Density, minimum direct gap and volume per atom for a set of crystals that contain carbon

Table entries give the density, minimum direct gap and volume per atom for 14 crystals that contain carbon. These values come from r2SCAN calculations carried out in VASP 6.6.1. Unlike the other columns, the mean atomic mass comes from the formula alone.

```
crystal   structure  density (g/cm³)  minimum direct gap (eV)  mean atomic mass (u)  volume per atom (Å³)
SiC3           P3m1            3.283                      3.7                    16                  8.11
MgCN2      P6_3/mmc            2.473                      4.5                    16                 10.80
NaCNO           R3m            1.957                      5.2                    16                 13.79
SiC2          P-3m1            3.157                      2.6                    17                  9.13
CaC2         rutile            2.052                      2.8                    21                 17.29
ScAl3C3    P6_3/mmc            3.317                      1.7                    23                 11.58
CaP2C          R-3m            1.751                      1.0                    29                 27.03
RbZnCO3F      P-6m2            4.092                      1.7                    33                 13.32
KAsCO           R3m            2.147                      3.6                    36                 27.47
YCO            C2/m            4.552                      3.5                    39                 14.22
BaC2         I4/mmm            3.865                      2.6                    54                 23.10
SiSn3C4       P-43m            6.214                      2.0                    54                 14.44
ZnSe3C         R-3c            5.097                      0.6                    63                 20.48
Cs2PtC2       P-3m1            5.484                      1.4                    97                 29.36
```

- The density ranges from 1.751 g/cm³ for CaP2C to 6.214 g/cm³ for SiSn3C4.
- A higher mean atomic mass usually goes together with a higher density in this table.
- The tendency does not hold for CaP2C and SiC3: CaP2C has the higher mean atomic mass, 29 u against 16 u, but a lower density, 1.751 g/cm³ against 3.283 g/cm³.
- CaP2C has the heavier atoms and yet the lower density. This follows from the volume per atom, which is 27.03 Å³ for CaP2C against 8.11 Å³ for SiC3. Density equals mean atomic mass divided by volume per atom. The extra volume of CaP2C more than offsets its heavier atoms.
- KAsCO and ScAl3C3 form a second exception. KAsCO has the higher mean atomic mass of the two, at 36 u against 23 u. Its density, however, is lower than that of ScAl3C3, at 2.147 g/cm³ against 3.317 g/cm³.
- Density is the mean atomic mass divided by the volume per atom. The atoms of KAsCO are heavier than those of ScAl3C3. They also take up more room, with 27.47 Å³ against 11.58 Å³. The gain in volume is larger than the gain in mass, so KAsCO is the less dense of the two.

These calculations say nothing about whether every crystal listed can be made. Some of the crystals exist only on paper.